### Films that contain gallium compared by electron affinity and band gap

Using r2SCAN+rVV10 in VASP 6.6.1, we computed the electron affinity and band gap of 7 films that contain gallium. The table summarizes what came out. Before these calculations, all structures had been relaxed with PBE.

```
crystal            crystal structure                   film  electron affinity (eV)  band gap (eV)
GaBP2(100)                     P-4m2                 15.8 Å                    4.65            0.3
AlGaAsN(11-20)                   R3m                  5.4 Å                    4.76            0.5
Ga3SbAs2(010)                   Imm2                 18.8 Å                    4.19            0.6
GaAlSb2(11-20)                  P3m1                  8.8 Å                    3.99            1.2
Al3GaSb3As(11-20)                R3m                  4.3 Å                    3.69            1.7
GaP(11-20)                         –  8 Å, P at the surface                    3.82            2.0
GaAlN2(11-20)                   P3m1                  6.3 Å                    3.56            2.5
```

Sorting by electron affinity and by band gap gives broadly opposite orders, since crystals with a larger electron affinity tend to have a smaller band gap. When AlGaAsN(11-20) and GaBP2(100) are compared, the tendency is reversed: AlGaAsN(11-20) has the larger electron affinity, 4.76 eV against 4.65 eV, yet its band gap is larger, 0.5 eV against 0.3 eV. The largest electron affinity in the table belongs to AlGaAsN(11-20), and the smallest electron affinity belongs to GaAlN2(11-20).